# Maximum atomic spin moment and formation energy computed for a set of crystals of space group Pm-3m

We calculated the maximum atomic spin moment and formation energy of 10 crystals of space group Pm-3m with PBEsol. The runs were done in GPAW. The table below collects the results. The mean atomic mass column requires no calculation. The formula alone determines it.

```
crystal	max. spin moment of an atom (μB)	formation energy (eV/atom)	mean atomic mass (u)
CeIr3B	0.1	-0.502	146
Li3VTe4	3.1	0.077	73
Fe13Sn3	2.6	0.031	68
VGaCo2	0.8	-0.278	60
Fe13Ge3	2.4	-0.107	59
InFe3C	1.2	-0.001	59
Fe13Si3	2.4	-0.265	51
GaFe3C	1.1	-0.117	50
Fe4N	2.9	-0.063	47
AlFe3H	2.1	-0.205	39
```

A higher formation energy usually goes with a larger maximum atomic spin moment in this set. The trend does not hold for InFe3C and Fe13Si3. InFe3C has a formation energy of -0.001 eV/atom, which is higher than the -0.265 eV/atom of Fe13Si3. Its maximum atomic spin moment of 1.2 μB is still smaller than the 2.4 μB of Fe13Si3.